Density of states near the Fermi level and volume per atom of crystals of space group P6_3/mmc

Using VASP 6.6.1 at the r2SCAN level, we obtain the density of states near the Fermi level and volume per atom for 9 crystals of space group P6_3/mmc. The table below summarizes them.

| crystal | DOS within 0.2 eV of the Fermi level (states/eV per atom) | volume per atom (Å³) |
|---|---|---|
| InHgO2 | 0.3 | 16.003 |
| Ti2GeC | 0.4 | 13.322 |
| Ti2SnC | 0.4 | 14.919 |
| Ti2CdC | 0.5 | 14.967 |
| ScCd3 | 0.6 | 21.146 |
| Nb3C2 | 0.6 | 13.428 |
| CrN | 0.7 | 8.029 |
| Zr2TiN | 0.7 | 16.818 |
| Co2Si | 0.7 | 10.340 |

Among these crystals, ScCd3 has the largest volume per atom, 21.146 Å³, and CrN the smallest, 8.029 Å³. Knowing the volume per atom of a crystal in this table tells little about its density of states near the Fermi level. Ti2GeC and Nb3C2 have nearly the same volume per atom, 13.322 Å³ and 13.428 Å³, yet their density of states near the Fermi level differs clearly: 0.4 states/eV per atom against 0.6 states/eV per atom.